### Mean nearest-neighbour distance and maximum zone-centre phonon frequency without LO shift across crystals of three elements

The table below covers 8 crystals of three elements. The mean nearest-neighbour distance and maximum zone-centre phonon frequency without LO shift in it were calculated with CHGNet 0.3.0, using the chgnet package. The mean atomic mass column is just worked out from the formula of each crystal.

```
crystal,mean atomic mass (u),mean nearest-neighbour distance (Å),"max. phonon at Γ, no LO shift (cm⁻¹)"
HfV3O8 (Pmm2),38.28,1.884,627.59
MnCuF4 (Cmmm),32.41,2.045,351.85
GaAlN2 (R3m),31.18,1.917,645.09
Cd5CoO6 (P3m1),59.75,2.162,439.40
Co2CuS4 (spinel),44.24,2.259,289.62
HfPbO3 (cubic perovskite),86.74,2.249,528.91
FeSbO4 (I4_1md),40.27,2.003,665.94
LuPtSb (half-Heusler),163.94,2.829,109.64
```

Among these crystals, FeSbO4 has the highest maximum zone-centre phonon frequency without LO shift, 665.94 cm⁻¹, while LuPtSb has the lowest, 109.64 cm⁻¹. If you sort by maximum zone-centre phonon frequency without LO shift, the mean nearest-neighbour distance mostly goes down, so a higher maximum zone-centre phonon frequency without LO shift tends to come with a smaller mean nearest-neighbour distance. Not every crystal fits, though. HfPbO3 has a maximum zone-centre phonon frequency without LO shift of 528.91 cm⁻¹ against 351.85 cm⁻¹ for MnCuF4, but its mean nearest-neighbour distance, at 2.249 Å, is larger than the 2.045 Å of MnCuF4. For the maximum zone-centre phonon frequency without LO shift, the 4 crystals that contain oxygen give a mean of 565.46 cm⁻¹, and all the others a mean of 349.05 cm⁻¹.